**The band gap and density of crystals of space group P4/mmm that contain sodium**

Calculations with PBEsol in VASP 6.6.1 gave the band gap and density of 6 crystals of space group P4/mmm that contain sodium. The table below shows the results.

| crystal | band gap (eV) | density (g/cm³) |
|---|---|---|
| K2NaBiF6 | 3.310 | 3.768 |
| Rb2NaBiF6 | 3.270 | 4.484 |
| Cs2NaBiF6 | 3.224 | 5.116 |
| CsK2Na | 0.000 | 1.395 |
| NaCaO2 | 0.000 | 2.959 |
| Na4MnSN2 | 0.000 | 2.840 |

Going down the group gives the series K2NaBiF6 3.310 eV, Rb2NaBiF6 3.270 eV, Cs2NaBiF6 3.224 eV. The band gap drops at every step. Most crystals with a larger band gap also show a higher density. Compare K2NaBiF6 and Cs2NaBiF6. The band gap is 3.310 eV for K2NaBiF6 and 3.224 eV for Cs2NaBiF6. The density is 3.768 g/cm³ for K2NaBiF6 and 5.116 g/cm³ for Cs2NaBiF6. So K2NaBiF6 has the larger band gap but the lower density. The mean band gap is 3.268 eV for the 3 crystals that contain fluorine. It is 0.000 eV for the rest.

Some of these crystals exist only on paper. Calculations of this kind do not show which of them can be made.